Values of minimum direct gap and formation energy for 9 crystals that contain zinc follow. They were calculated with TM in VASP.

```
crystal            minimum direct gap (eV)  formation energy (eV/atom)
ZnS (wurtzite)                       2.381                      −0.775
ZnS (P6_3mc)                         2.329                      −0.776
ZnS (zinc blende)                    2.316                      −0.777
Zn2GaCuS4 (I-42m)                    1.479                      −0.667
ZnGeP2 (I-42d)                       1.279                      −0.155
Zn2InCuS4 (I-42m)                    0.954                      −0.616
TiZnGaIr (F-43m)                     0.678                      −0.547
ZnGeAs2 (I-42d)                      0.562                      −0.099
ZnGeSb2 (I-42d)                      0.195                       0.075
```

The minimum direct gap is largest for ZnS (wurtzite) (2.381 eV) and smallest for ZnGeSb2 (0.195 eV). Crystals with a larger minimum direct gap mostly have a lower formation energy. The trend does not hold for ZnS (wurtzite) and ZnS (zinc blende). ZnS (wurtzite) has the larger minimum direct gap, 2.381 eV against 2.316 eV, but its formation energy is higher, −0.775 eV/atom against −0.777 eV/atom. For the 5 crystals that contain sulfur, the minimum direct gap averages 1.892 eV. The remaining crystals average 0.678 eV. The series ZnGeP2 1.279 eV, ZnGeAs2 0.562 eV, ZnGeSb2 0.195 eV changes one element down a group, and the minimum direct gap drops with each step.